The following table gives 7 crystals of two elements together with their Debye temperature, formation energy and elastic constant C44, as obtained from PBE calculations run in VASP.

| crystal | structure | elastic Debye temperature (K) | formation energy (eV/atom) | C44 (GPa) |
|---|---|---|---|---|
| WPb2 | P6_222 | 171 | 1.0894 | 31.83 |
| LiF | rock salt | 702 | -2.9644 | 60.76 |
| SiSn | wurtzite | 317 | 0.1613 | 29.84 |
| Na3P | P6_3/mmc | 332 | -0.3482 | 10.71 |
| MgB2 | P6/mmm | 1040 | -0.1352 | 72.47 |
| SrAu2 | P6/mmm | 144 | -0.7449 | 19.42 |
| EuSe | rock salt | 236 | -2.0507 | 22.76 |

At one end of the range is WPb2, whose formation energy is highest in the table at 1.0894 eV/atom, and at the other end is LiF, whose formation energy is lowest, at -2.9644 eV/atom. If you compare the formation energy with the elastic constant C44 crystal by crystal, no clear trend appears.